Sheets that contain antimony: band gap and mean nearest-neighbour distance

This table holds calculated band gap and mean nearest-neighbour distance for 15 sheets that contain antimony. The method was PBEsol, and the program Quantum ESPRESSO 7.5.

| crystal | band gap (eV) | mean nearest-neighbour distance (Å) |
|---|---|---|
| Ge3Sb2O9 | 4.1 | 1.782 |
| BiSb3S4O2 | 1.7 | 2.321 |
| Bi3SbS4O2 | 1.7 | 2.359 |
| BiSbS2O | 1.7 | 2.340 |
| ScSbS3 | 1.3 | 2.584 |
| InSbS3 | 0.9 | 2.628 |
| SbAsTe2S | 0.9 | 2.784 |
| Sb4Te4SeS | 0.8 | 2.883 |
| SbAsS3 | 0.8 | 2.594 |
| BiSbTe3 | 0.8 | 3.013 |
| PbSb2Te4 | 0.7 | 3.062 |
| InSbTe2S | 0.5 | 2.833 |
| GeBiSbTe4 | 0.4 | 2.971 |
| GaSbTe2S | 0.3 | 2.743 |
| LiSbSe2 | 0.0 | 2.663 |

Of all entries, Ge3Sb2O9 has the largest band gap (4.1 eV) and LiSbSe2 the smallest (0.0 eV). In general, the band gap is smaller where the mean nearest-neighbour distance is larger. An exception is found in BiSbTe3 and LiSbSe2: the mean nearest-neighbour distance of BiSbTe3 is larger (3.013 Å against 2.663 Å), but its band gap of 0.8 eV is larger than the 0.0 eV of LiSbSe2. The tendency is broken by Sb4Te4SeS and GaSbTe2S as well. The mean nearest-neighbour distance is larger for Sb4Te4SeS (2.883 Å) than for GaSbTe2S (2.743 Å), while the band gap of Sb4Te4SeS (0.8 eV) is larger than the band gap of GaSbTe2S (0.3 eV).